Density of states near the Fermi level and work function of films with (001) faces

Below, 12 films with (001) faces with their density of states near the Fermi level and work function, each value calculated at the PBE level in CP2K. Structures were not relaxed at this level but taken from a PBEsol relaxation.

| crystal | crystal structure | film | DOS within 0.2 eV of the Fermi level (states/eV per atom) | work function (eV) |
|---|---|---|---|---|
| IrO2(001) | rutile | 4.7 Å | 1.0 | 4.73 |
| YSb(001) | rock salt | 15.3 Å | 0.1 | 4.22 |
| HfTa2C3(001) | I4/mmm | 13.5 Å | 0.3 | 3.75 |
| AlAu2(001) | – | 9 Å, Au at the surface | 0.3 | 4.82 |
| TiNbSi4(001) | – | 8 Å, Nb at the surface | 0.8 | 4.15 |
| NbSi2(001) | I4/mmm | 12.3 Å | 0.4 | 4.35 |
| WMo2(001) | I4/mmm | 18.8 Å | 0.8 | 3.81 |
| Ga4Ni3(001) | C2/m | 4.6 Å | 0.6 | 4.31 |
| ScS(001) | rock salt | 12.9 Å | 0.5 | 2.94 |
| HfTiSi4(001) | P2/c | 6.3 Å | 0.4 | 4.34 |
| NiSi(001) | P2_13 | 6.7 Å | 0.4 | 4.69 |
| MoGe2(001) | Pnma | 17.1 Å | 0.3 | 3.98 |

Sorted by density of states near the Fermi level, the work function values are scattered without a clear pattern.